# Values of defect formation energy, outward shift of the neighbours and maximum shift of a host atom in hafnium vacancies

The table lists the defect formation energy, outward shift of the neighbours and maximum shift of a host atom of 11 hafnium vacancies, calculated with SevenNet-0+D3(BJ) in SevenNet 0.13.0.

```json
[
  {"crystal": "ZrHfO4", "crystal structure": "P-4m2", "defect": "Hf vacancy, cell of 23 atoms", "defect formation energy (eV)": 16.323, "mean outward shift of neighbours (Å)": 0.37, "max. shift of a host atom (Å)": 0.379},
  {"crystal": "ZrHf3O8", "crystal structure": "P-42m", "defect": "Hf vacancy (site 2 of 2), cell of 23 atoms", "defect formation energy (eV)": 16.210, "mean outward shift of neighbours (Å)": 0.36, "max. shift of a host atom (Å)": 0.373},
  {"crystal": "HfO2", "crystal structure": "Pca2_1", "defect": "Hf vacancy, cell of 23 atoms", "defect formation energy (eV)": 5.274, "mean outward shift of neighbours (Å)": 0.22, "max. shift of a host atom (Å)": 0.847},
  {"crystal": "Hf2BrN2Cl", "crystal structure": "R3m", "defect": "Hf vacancy (site 2 of 2), cell of 23 atoms", "defect formation energy (eV)": 11.351, "mean outward shift of neighbours (Å)": 0.18, "max. shift of a host atom (Å)": 0.233},
  {"crystal": "BaHf2PbO6", "crystal structure": "Pmm2", "defect": "Hf vacancy, cell of 29 atoms", "defect formation energy (eV)": 14.555, "mean outward shift of neighbours (Å)": 0.13, "max. shift of a host atom (Å)": 1.003},
  {"crystal": "HfTiO4", "crystal structure": "Cm", "defect": "Hf vacancy (site 2 of 2), cell of 35 atoms", "defect formation energy (eV)": 16.431, "mean outward shift of neighbours (Å)": 0.11, "max. shift of a host atom (Å)": 0.801},
  {"crystal": "BaSrHf2O6", "crystal structure": "Cmmm", "defect": "Hf vacancy, cell of 29 atoms", "defect formation energy (eV)": 16.844, "mean outward shift of neighbours (Å)": 0.07, "max. shift of a host atom (Å)": 0.410},
  {"crystal": "HfS2", "crystal structure": "CdI2 type", "defect": "Hf vacancy, +1.5% biaxial strain in the (0001) plane, cell of 26 atoms", "defect formation energy (eV)": 6.962, "mean outward shift of neighbours (Å)": -0.04, "max. shift of a host atom (Å)": 0.792},
  {"crystal": "Hf2PtS6", "crystal structure": "P-3m1", "defect": "Hf vacancy, cell of 35 atoms", "defect formation energy (eV)": 7.981, "mean outward shift of neighbours (Å)": -0.06, "max. shift of a host atom (Å)": 0.202},
  {"crystal": "Zr2HfSe6", "crystal structure": "P-3m1", "defect": "Hf vacancy, cell of 35 atoms", "defect formation energy (eV)": 6.376, "mean outward shift of neighbours (Å)": -0.11, "max. shift of a host atom (Å)": 0.123},
  {"crystal": "Hf2TeSe3", "crystal structure": "P2_1/m", "defect": "Hf vacancy (next to 6 Se), cell of 23 atoms", "defect formation energy (eV)": 5.592, "mean outward shift of neighbours (Å)": -0.24, "max. shift of a host atom (Å)": 1.519}
]
```

No consistent trend connects the defect formation energy with the maximum shift of a host atom in this table. Of the entries, 3 contain zirconium. Their maximum shift of a host atom averages 0.292 Å, against 0.726 Å for the others. The Hf vacancy in Hf2TeSe3 shows the largest maximum shift of a host atom in the table (1.519 Å), while the Hf vacancy in Zr2HfSe6 shows the smallest maximum shift of a host atom (0.123 Å). The defects considered carry no charge, and the reference for their energies is exchange of atoms with the pure elements.